Values of mean nearest-neighbour distance and maximum atomic spin moment for crystals that contain manganese

With PBE in Quantum ESPRESSO 7.5, the mean nearest-neighbour distance and maximum atomic spin moment were calculated for 8 crystals that contain manganese, and the table collects the results.

```json
[
  {"crystal": "MnCdS2 (P-3m1)", "mean nearest-neighbour distance (Å)": 2.651, "max. spin moment of an atom (μB)": 4.3},
  {"crystal": "MgMn5Se3S3 (P3m1)", "mean nearest-neighbour distance (Å)": 2.481, "max. spin moment of an atom (μB)": 4.2},
  {"crystal": "Mn2FePt9 (P4/mmm)", "mean nearest-neighbour distance (Å)": 2.759, "max. spin moment of an atom (μB)": 3.8},
  {"crystal": "MnFeNiPt (P4mm)", "mean nearest-neighbour distance (Å)": 2.559, "max. spin moment of an atom (μB)": 3.5},
  {"crystal": "Mn3Al3Rh2 (P-6m2)", "mean nearest-neighbour distance (Å)": 2.516, "max. spin moment of an atom (μB)": 3.4},
  {"crystal": "MnCoNi2 (F-43m)", "mean nearest-neighbour distance (Å)": 2.466, "max. spin moment of an atom (μB)": 3.1},
  {"crystal": "MnCo2Ni (I4/mmm)", "mean nearest-neighbour distance (Å)": 2.491, "max. spin moment of an atom (μB)": 2.9},
  {"crystal": "MnO2 (Fd-3m)", "mean nearest-neighbour distance (Å)": 1.921, "max. spin moment of an atom (μB)": 2.5}
]
```

At the extremes of mean nearest-neighbour distance stand Mn2FePt9 with 2.759 Å and MnO2 with 1.921 Å. Crystals with a larger mean nearest-neighbour distance tend to have a larger maximum atomic spin moment as well. A counterexample is MnFeNiPt, whose mean nearest-neighbour distance of 2.559 Å is larger than the 2.481 Å of MgMn5Se3S3, while its maximum atomic spin moment, 3.5 μB, is smaller than the 4.2 μB found for MgMn5Se3S3.